## Crystals that contain cadmium: Young's modulus and transverse speed of sound

The table below lists the Young's modulus and transverse speed of sound of 12 crystals that contain cadmium, all calculated with SevenNet-l3i5 in SevenNet 0.13.0.

```
crystal,Young's modulus (GPa),transverse speed of sound (km/s)
ZnBe2CdTeSe3 (Pmm2),61.60,2.17
MgZnCdO3 (P1),88.94,2.55
CdP4 (P2_1/c),44.58,2.09
ZnCd2Se3 (I-4m2),43.39,1.75
ZnCdHg2Te4 (I-42m),36.10,1.44
CdTe (zinc blende),31.39,1.45
Mg2ZnCd3O6 (P2/m),113.35,2.63
ZnCdTeSe (Pmm2),43.92,1.75
ZnCdHgTe3 (Imm2),37.46,1.51
AlGaCdTe4 (I-4),35.20,1.67
MgCd3Se3S (R3m),42.57,1.85
Ca2ZnCdS4 (P4/mmm),82.86,2.94
```

Crystals whose transverse speed of sound is higher mostly turn out to have a higher Young's modulus as well. MgCd3Se3S goes against this. Its transverse speed of sound is higher than that of ZnCdTeSe (1.85 km/s against 1.75 km/s), yet its Young's modulus is lower (42.57 GPa against 43.92 GPa). Looking at the Young's modulus, the two ends of the range are Mg2ZnCd3O6 at 113.35 GPa and CdTe at 31.39 GPa.